# Table of effective electron mass and volume per atom for crystals that contain indium

Listed here are 12 crystals that contain indium with their effective electron mass and volume per atom. I obtained every value from PBE calculations run in VASP 6.6.1.

```
crystal	structure	electron mass (mₑ)	volume per atom (Å³)
Al2In4As3P3	P3m1	0.048	25.921
AlIn4AsP4	Imm2	0.055	25.758
Ga3InN4	P-6m2	0.102	12.652
In2O3	C2/m	0.138	13.780
AlGaInN3	Pmm2	0.151	12.628
GaInCdO4	Imma	0.159	13.197
ScAl2In2N5	C2/m	0.201	10.988
Al3GaInN5	R3m	0.217	11.882
ScAl2InN4	P-42m	0.261	12.812
Mg3In2SiO8	Cm	0.304	11.713
YAl2InO6	R3	0.369	11.237
Sc3Ga2InN6	C2	0.561	11.277
```

Crystals with a larger volume per atom mostly have a smaller effective electron mass. Mg3In2SiO8 goes against this. Its volume per atom is larger than that of ScAl2In2N5 (11.713 Å³ against 10.988 Å³), yet its effective electron mass is larger (0.304 mₑ against 0.201 mₑ). Averaged over the 6 crystals that contain nitrogen, the volume per atom is 12.040 Å³. For the rest it is 16.934 Å³.

The densities are likely slightly too low, since PBE usually gives volumes slightly larger than measured.